## Electron affinity and band gap in films with (10-10) faces

Calculations with PBE in VASP gave the electron affinity and band gap of 7 films with (10-10) faces. The table shows the results.

```json
[
  {"crystal": "LiCl(10-10)", "crystal structure": "wurtzite", "film": "3.4 Å", "electron affinity (eV)": 1.6, "band gap (eV)": 6.00},
  {"crystal": "AlN(10-10)", "crystal structure": "wurtzite", "film": "13.5 Å", "electron affinity (eV)": 3.0, "band gap (eV)": 2.66},
  {"crystal": "PbS(10-10)", "crystal structure": "P6_3mc", "film": "3.6 Å", "electron affinity (eV)": 3.4, "band gap (eV)": 0.86},
  {"crystal": "AlAs(10-10)", "crystal structure": "wurtzite", "film": "14.0 Å", "electron affinity (eV)": 3.8, "band gap (eV)": 1.48},
  {"crystal": "CdZnS2(10-10)", "crystal structure": "P6_3mc", "film": "10.4 Å", "electron affinity (eV)": 4.4, "band gap (eV)": 1.24},
  {"crystal": "AlInCu2O4(10-10)", "crystal structure": "P-3m1", "film": "13.5 Å", "electron affinity (eV)": 4.6, "band gap (eV)": 0.35},
  {"crystal": "AgHF2(10-10)", "crystal structure": "R-3m", "film": "8.9 Å", "electron affinity (eV)": 5.4, "band gap (eV)": 0.91}
]
```

In most cases, a larger electron affinity comes with a smaller band gap. CdZnS2(10-10) and PbS(10-10) go against this trend. CdZnS2(10-10) has the larger electron affinity of the two, 4.4 eV against 3.4 eV. Yet its band gap is larger: 1.24 eV against 0.86 eV. In this table, the electron affinity of AgHF2(10-10) is the largest, at 5.4 eV. That of LiCl(10-10) is the smallest, at 1.6 eV.